The table below lists the lattice parameter a and density of 13 crystals with the bcc structure, all calculated with LDA in ABINIT.

```
crystal  a (Å)  density (g/cm³)
Li        3.37              0.6
Ti        3.17              5.0
La        4.08              6.8
In        3.69              7.6
Sn        3.71              7.7
Zn        3.01              7.9
Sb        3.70              8.0
Fe        2.75              8.9
Ce        3.65              9.6
Ag        3.18             11.1
Bi        3.91             11.6
Hf        3.43             14.6
W         3.13             19.9
```

Of all the crystals here, W has the highest density (19.9 g/cm³) and Li the lowest (0.6 g/cm³). Whatever the lattice parameter a, the density seems to go its own way in this table. Ti and W have nearly the same lattice parameter a, 3.17 Å and 3.13 Å, but clearly different densities: 5.0 g/cm³ against 19.9 g/cm³.